### Single layers that contain bromine: electron affinity, ionisation energy and band gap

Below are 9 single layers that contain bromine. Their electron affinity, ionisation energy and band gap were calculated with HSE06. The program was VASP. The structures used here come from an earlier relaxation with PBE.

```
crystal	electron affinity (eV)	ionisation energy (eV)	band gap (eV)
ZrBrN	4.272	7.161	2.9
BiSbBr6	4.203	7.467	3.3
AuBr	3.027	6.215	3.2
VBiBr6	5.118	7.444	2.3
SrCdBr4	3.796	8.197	4.4
ZnHgBr4	4.406	7.593	3.2
GeBrN	4.641	7.264	2.6
BiBr3	4.145	7.955	3.8
CuAuBr2O4	5.874	7.437	1.6
```

The electron affinity and the band gap tend to move in opposite directions. There may be exceptions. The tendency does not hold for BiBr3 and AuBr. The electron affinity of BiBr3 is 4.145 eV, that of AuBr is 3.027 eV. The band gap of BiBr3 is 3.8 eV, that of AuBr is 3.2 eV, so it is larger for BiBr3. The largest band gap in the table belongs to SrCdBr4, at 4.4 eV. The smallest belongs to CuAuBr2O4, at 1.6 eV.